**Results for crystals that contain oxygen: densities of states near the Fermi level**

We calculated the densities of states near the Fermi level of 10 crystals that contain oxygen with r2SCAN+D3(BJ), using VASP, and collect the values below. Before these calculations, all structures were relaxed with a different method, PBE+D3(BJ). Unlike the other columns, the mean atomic mass comes from the formula and not from the calculations.

```
crystal            mean atomic mass (u)  DOS within 0.2 eV of the Fermi level (states/eV per atom)
In2CdSnO6 (P-6m2)                    56                                                       0.10
AlAgSeO (Pmm2)                       57                                                       0.12
InAgSeO (Pmm2)                       79                                                       0.19
CuSn3O4 (P4mm)                       60                                                       0.20
ZnCuSn2O4 (P4mm)                     54                                                       0.21
Ga2CdPbO6 (P-3m1)                    56                                                       0.30
ZnCu3O4 (P4mm)                       40                                                       0.35
LiO8 (C2/m)                          15                                                       0.35
CuSnO2 (P4/nmm)                      54                                                       0.36
Li2Ag4O3 (P-3m1)                     55                                                       0.45
```

Li2Ag4O3 reaches the highest density of states near the Fermi level in the table (0.45 states/eV per atom), while In2CdSnO6 has the lowest (0.10 states/eV per atom). Crystals with a higher mean atomic mass mostly have a lower density of states near the Fermi level. CuSn3O4 and In2CdSnO6 go against this tendency. CuSn3O4 has the higher mean atomic mass (60 u against 56 u), yet its density of states near the Fermi level, 0.20 states/eV per atom, is higher than that of In2CdSnO6, 0.10 states/eV per atom. With mean atomic masses of 54 u and 55 u, ZnCuSn2O4 and Li2Ag4O3 are close in mean atomic mass. Their densities of states near the Fermi level differ clearly, at 0.21 states/eV per atom and 0.45 states/eV per atom.